## Films with (001) faces: electron affinity, ionisation energy and band gap

HSE06@PBE calculations in GPAW give the electron affinity, ionisation energy and band gap of the 16 films with (001) faces listed here. Relaxation of the structures was done separately, with PBE.

| crystal | crystal structure | film | electron affinity (eV) | ionisation energy (eV) | band gap (eV) |
|---|---|---|---|---|---|
| MgTa2O6(001) | P4_2/mnm | 4.6 Å | 5.18 | 8.83 | 3.65 |
| Al2O3(001) | C2/m | 16.5 Å | 3.32 | 7.91 | 4.59 |
| TeO2(001) | P2_12_12_1 | 13.2 Å | 3.60 | 7.82 | 4.23 |
| SnO2(001) | rutile | 4.9 Å | 5.80 | 7.65 | 1.85 |
| BaI2(001) | Pnma | 5.4 Å | 2.18 | 7.38 | 5.20 |
| ZrO2(001) | I4_1/amd | 8.1 Å | 1.96 | 7.15 | 5.19 |
| SnS2(001) | Fd-3m | 10.5 Å | 4.90 | 6.65 | 1.75 |
| Si(001) | diamond | 4.1 Å, H-capped | 3.08 | 6.17 | 3.09 |
| ZrHfO4(001) | P2_1 | 15.9 Å | 1.32 | 5.55 | 4.23 |
| AgP2(001) | P2_1/c | 14.5 Å | 4.86 | 5.53 | 0.67 |
| RuP4(001) | P-1 | 18.8 Å | 4.35 | 5.50 | 1.15 |
| Si3Ge(001) | C2/m | 20.0 Å, H-capped | 3.54 | 4.93 | 1.39 |
| PbTe(001) | rock salt | 13.1 Å | 3.36 | 4.90 | 1.54 |
| BaS(001) | rock salt | 9.6 Å | 1.79 | 4.90 | 3.11 |
| PbSe(001) | rock salt | 15.5 Å | 3.66 | 4.80 | 1.14 |
| YN(001) | rock salt | 9.8 Å | 2.51 | 3.91 | 1.40 |

As a rule, where the band gap is larger, the ionisation energy is higher too. Exceptions exist. For ZrHfO4(001), the band gap is 4.23 eV and the ionisation energy 5.55 eV, for SnO2(001) they are 1.85 eV and 7.65 eV, so the band gap of ZrHfO4(001) is larger while its ionisation energy is lower. Likewise, BaI2(001) combines a larger band gap than MgTa2O6(001) (5.20 eV against 3.65 eV) with a lower ionisation energy (7.38 eV against 8.83 eV).